The table below holds the band gap on the k-point mesh, net spin moment per atom and formation energy of 9 crystals that contain manganese, obtained from PBE+U calculations performed in VASP 6.6.1. A gap below 0.1 eV counts as zero. Mean atomic masses follow from the composition and are not outputs of the calculations.

```
crystal              mean atomic mass (u)  gap on the k-point mesh (eV)  net moment per atom (μB)  formation energy (eV/atom)
V2MnAs2O10 (Fdd2)                   31.11                           1.8                     0.467                       -2.03
Mn2Cu2OF6 (Fd-3m)                   33.36                           0.0                     1.010                       -2.05
Li4Mn5Sn3O16 (Cm)                   32.66                           0.2                     0.679                       -2.08
Na2VMnO4 (C2/m)                     26.98                           0.9                     0.750                       -2.18
MnNiSiO4 (Pnma)                     29.39                           2.8                     0.000                       -2.33
BaNb2Mn2O9 (Cmc2_1)                 41.21                           0.1                     0.571                       -2.66
Ta2Mn4O9 (P-3c1)                    48.38                           3.0                     0.000                       -2.68
Cs2Mn3CuF12 (R-3m)                  40.12                           0.0                     0.667                       -2.78
Cs2RbMn2F7 (I4/mmm)                 49.51                           4.2                     0.000                       -3.01
```

A larger band gap on the k-point mesh mostly goes with a smaller net spin moment per atom. Na2VMnO4 departs from this trend: its band gap on the k-point mesh of 0.9 eV exceeds the 0.1 eV of BaNb2Mn2O9, yet its net spin moment per atom of 0.750 μB is larger than the 0.571 μB of BaNb2Mn2O9.

Calculations of this kind do not establish whether all of these crystals can be synthesised, and some exist only on paper.